For 14 crystals that contain zirconium, the mean nearest-neighbour distance, density and density of states near the Fermi level were calculated with PBEsol using VASP, and the results are collected in the table below. Note on the mean atomic mass: it follows from the composition and is not an output of the calculations.

```
crystal	structure	mean nearest-neighbour distance (Å)	density (g/cm³)	mean atomic mass (u)	DOS within 0.2 eV of the Fermi level (states/eV per atom)
ZrTaCl6	Fm-3m	2.4046	3.482	60.61	0.523
Zr3TiSi4	Pm	2.5597	5.405	54.23	0.285
Zr3SiO4	Imm2	2.2184	6.114	45.72	0.323
ZrHfMoSi6	P2	2.5766	6.564	59.35	0.248
ZrTi2NbN4	Cmmm	2.1639	6.764	41.99	0.416
Zr3O	P6_322	2.2515	6.900	72.42	0.703
ZrHfNbSe6	P3m1	2.7445	7.036	92.94	0.880
ZrAlNi2	Heusler	2.6228	7.042	58.90	0.800
Zr2CuAuSi4	P-4m2	2.6130	7.263	69.41	0.422
ZrGaCo2	Heusler	2.5886	8.673	69.70	0.476
Zr2HfNbN4	Cmmm	2.2331	9.318	63.73	0.365
ZrHf2Ti2N5	Imm2	2.1665	9.540	61.40	0.346
ZrHfTa2Si4	Pm	2.5278	9.690	92.99	0.401
ZrHf2PC	R3m	2.3840	9.736	98.24	0.774
```

The density ranges from 3.482 g/cm³ for ZrTaCl6 to 9.736 g/cm³ for ZrHf2PC. The mean atomic mass and the density broadly move together: crystals with a higher mean atomic mass mostly show a higher density. Compare ZrHfNbSe6 with ZrHf2Ti2N5: the former has the higher mean atomic mass, at 92.94 u against 61.40 u, but its density of 7.036 g/cm³ is lower than the 9.540 g/cm³ of ZrHf2Ti2N5. Density is the mean atomic mass divided by the volume per atom, so ZrHfNbSe6 can be less dense than ZrHf2Ti2N5 despite its heavier atoms. Each atom of ZrHfNbSe6 occupies 21.93 Å³, compared with 10.69 Å³ for ZrHf2Ti2N5. Another such case is ZrTaCl6. Its mean atomic mass is higher than that of ZrTi2NbN4 (60.61 u and 41.99 u respectively), yet its density is lower (3.482 g/cm³ as opposed to 6.764 g/cm³). ZrTaCl6 has the heavier atoms, yet ZrTi2NbN4 is the denser crystal. This comes from the larger volume per atom of ZrTaCl6, 28.90 Å³ against 10.31 Å³. ZrHfNbSe6 and ZrHfTa2Si4 have almost the same mean atomic mass (92.94 u and 92.99 u) but clearly different values of density (7.036 g/cm³ and 9.690 g/cm³). For the 6 entries that contain hafnium, the mean density comes to 8.647 g/cm³. For all other entries it is 6.455 g/cm³.